**Crystals of space group P4/mmm that contain oxygen: mean nearest-neighbour distance, density and formation energy**

This section reports the mean nearest-neighbour distance, density and formation energy of 11 crystals of space group P4/mmm that contain oxygen. The values were computed at the SevenNet-l3i5 level using SevenNet. The mean atomic mass requires no calculation of the crystal. It is fixed by the composition.

| crystal | mean nearest-neighbour distance (Å) | density (g/cm³) | mean atomic mass (u) | formation energy (eV/atom) |
|---|---|---|---|---|
| DyBi2BrO4 | 2.433 | 8.373 | 90.5 | -2.0225 |
| Ca3CdO4 | 2.390 | 4.391 | 37.1 | -2.4878 |
| Ba3ZrSn2O9 | 2.269 | 6.559 | 59.0 | -2.5406 |
| Sr2ZrHfO6 | 2.248 | 6.198 | 54.1 | -3.2769 |
| ZrHfCd2O6 | 2.224 | 6.957 | 59.1 | -2.1734 |
| KNb4O5F | 2.198 | 5.608 | 46.3 | -2.2643 |
| BaSrTi2O6 | 2.158 | 5.447 | 41.7 | -3.1124 |
| Sr2TiNbO6 | 2.153 | 5.255 | 41.2 | -2.9569 |
| Sr3ZrTi2O9 | 2.148 | 4.986 | 39.6 | -3.1374 |
| SrZrTi2O6 | 2.081 | 5.240 | 37.1 | -2.7736 |
| ZrSiO4 | 2.068 | 5.258 | 30.6 | -2.3152 |

The mean nearest-neighbour distance ranges from 2.068 Å for ZrSiO4 to 2.433 Å for DyBi2BrO4. The mean nearest-neighbour distance and the mean atomic mass tend to increase together. The tendency does not hold for Ca3CdO4 and KNb4O5F. Of the two, Ca3CdO4 has the larger mean nearest-neighbour distance, at 2.390 Å compared with 2.198 Å. Its mean atomic mass, however, is lower: 37.1 u compared with 46.3 u. Such calculations do not establish that the crystals can be made. Some of them have been described only on paper.